**Sheets that contain bismuth and their calculated band gap and ionisation energy**

For 10 sheets that contain bismuth, the band gap and ionisation energy given in the table were obtained from r2SCAN+D3(BJ) calculations performed with VASP 6.6.1. Structural relaxation preceded these calculations and was done with PBE+D3(BJ).

| crystal | form | band gap (eV) | ionisation energy (eV) |
|---|---|---|---|
| BiSbBr6 | 2 layers | 2.73 | 6.9 |
| InBiSe3 | single layer | 0.86 | 6.0 |
| Bi2TeSe2 | single layer | 1.53 | 6.2 |
| Bi2Te3 | turned 180°, Te over Te | 1.10 | 5.3 |
| LiBiCl4 | single layer | 3.31 | 7.8 |
| Bi4Se3S3 | 2 layers | 0.84 | 6.0 |
| Bi2Se3 | 3 layers | 0.61 | 5.7 |
| Bi2Te2Se | 3 layers | 0.54 | 5.1 |
| Bi2S3 | parallel, S over Bi | 1.10 | 6.3 |
| LaBiS2O | 2 layers | 0.85 | 5.3 |

In general, a higher ionisation energy goes along with a larger band gap in this set. Not all pairs follow the trend. For Bi4Se3S3, the ionisation energy is higher than for Bi2Te3 (6.0 eV against 5.3 eV), while the band gap of Bi4Se3S3 (0.84 eV) is smaller than that of Bi2Te3 (1.10 eV). The highest ionisation energy in the table is found for LiBiCl4, at 7.8 eV, and the lowest for Bi2Te2Se, at 5.1 eV.